Calculations with PBE, run in VASP, provide the shear modulus, mean nearest-neighbour distance, transverse speed of sound and elastic constant C12 of the 9 crystals of two elements below.

\begin{tabular}{lrrrrr}
\hline
crystal & structure & shear modulus (GPa) & mean nearest-neighbour distance (Å) & transverse speed of sound (km/s) & C12 (GPa) \\
\hline
KCl & rock salt & 9.2 & 3.19 & 2.2 & 6 \\
MgTe & zinc blende & 12.5 & 2.82 & 1.8 & 29 \\
Ti2Zn & I4/mmm & 48.0 & 2.77 & 3.0 & 50 \\
Cu3Ge & Cu3Au type & 41.0 & 2.63 & 2.2 & 103 \\
CoAg & P4/nmm & 43.6 & 2.57 & 2.1 & 76 \\
Li3P & Fm-3m & 37.8 & 2.57 & 4.8 & 34 \\
Be5Au & F-43m & 118.6 & 2.28 & 4.1 & 54 \\
MnO & R-3m & 46.0 & 2.22 & 2.9 & 128 \\
FeS2 & Pa-3 & 135.6 & 2.21 & 5.2 & 36 \\
\hline
\end{tabular}

The table places KCl at the top in mean nearest-neighbour distance with 3.19 Å and FeS2 at the bottom with 2.21 Å. A higher shear modulus generally goes along with a smaller mean nearest-neighbour distance in this table, although the trend is not strict. Against the trend, the mean nearest-neighbour distance of Ti2Zn is larger than that of Li3P, 2.77 Å against 2.57 Å, although its shear modulus is higher, 48.0 GPa against 37.8 GPa.